# Crystals that contain selenium: maximum atomic spin moment and mean nearest-neighbour distance

Listed here are 8 crystals that contain selenium together with their maximum atomic spin moment and mean nearest-neighbour distance. The values come from WC calculations run in SIESTA 5.4.2. The mean atomic mass comes from the formula of each crystal rather than from the calculations.

<table>
<tr><th>crystal</th><th>max. spin moment of an atom (μB)</th><th>mean nearest-neighbour distance (Å)</th><th>mean atomic mass (u)</th></tr>
<tr><td>Li2CrSe2 (P-4m2)</td><td>3.686</td><td>2.548</td><td>45</td></tr>
<tr><td>VSe (Cmcm)</td><td>2.252</td><td>2.583</td><td>65</td></tr>
<tr><td>MnSe (NiAs type)</td><td>4.208</td><td>2.650</td><td>67</td></tr>
<tr><td>Cr2CuSe4 (spinel)</td><td>3.016</td><td>2.410</td><td>69</td></tr>
<tr><td>NbVSe5 (Cm)</td><td>1.008</td><td>2.365</td><td>77</td></tr>
<tr><td>Mn2Zn2Te3Se (P3m1)</td><td>4.449</td><td>2.790</td><td>88</td></tr>
<tr><td>MnHgSeS (P3m1)</td><td>4.484</td><td>2.462</td><td>92</td></tr>
<tr><td>Mn2Cd2Te3Se (P3m1)</td><td>4.499</td><td>2.855</td><td>100</td></tr>
</table>

The maximum atomic spin moment is largest for Mn2Cd2Te3Se and smallest for NbVSe5, with values of 4.499 μB and 1.008 μB. On the whole, the maximum atomic spin moment and the mean nearest-neighbour distance rise together: a larger maximum atomic spin moment mostly goes with a larger mean nearest-neighbour distance. Compare MnHgSeS with VSe: the maximum atomic spin moment is 4.484 μB for MnHgSeS and 2.252 μB for VSe, so MnHgSeS has the larger maximum atomic spin moment. Its mean nearest-neighbour distance, however, is smaller, 2.462 Å against 2.583 Å.